Calculated band gap, volume per atom and density of crystals that contain bismuth

This memo reports the band gap, volume per atom and density of 11 crystals that contain bismuth. All values were calculated with rev-vdW-DF2 using VASP 6.6.1.

| crystal | structure | band gap (eV) | volume per atom (Å³) | density (g/cm³) |
|---|---|---|---|---|
| GaGeBiTe4 | R3m | 0.00 | 29.630 | 6.899 |
| SnBiSbTe4 | C2/m | 0.18 | 33.373 | 6.823 |
| RuBiO3 | P4mm | 0.00 | 12.836 | 9.264 |
| BiSbTe2Se | P2/m | 0.00 | 32.160 | 6.866 |
| BiTe | P-3m1 | 0.00 | 34.876 | 8.013 |
| WBiF | P-6m2 | 0.00 | 18.957 | 12.024 |
| GePbBiAs | R3m | 0.00 | 29.018 | 8.065 |
| Bi6Te3Se4S2 | Cm | 0.70 | 30.222 | 7.387 |
| InBi3S6 | R3m | 0.75 | 25.169 | 6.163 |
| BiSb3Se5S | Pm | 0.19 | 27.103 | 6.134 |
| Sr2Bi2Se5 | P-3m1 | 0.58 | 29.696 | 6.139 |

Of the crystals in the table, WBiF has the highest density, at 12.024 g/cm³, and BiSb3Se5S has the lowest, at 6.134 g/cm³. A tendency is apparent: where the band gap is larger, the density is usually lower. One exception is Bi6Te3Se4S2, compared with SnBiSbTe4. Although the band gap of Bi6Te3Se4S2 is larger (0.70 eV against 0.18 eV), its density (7.387 g/cm³) is higher than that of SnBiSbTe4 (6.823 g/cm³). The 4 crystals that contain selenium have a mean density of 6.631 g/cm³, compared with 8.179 g/cm³ for the remaining crystals.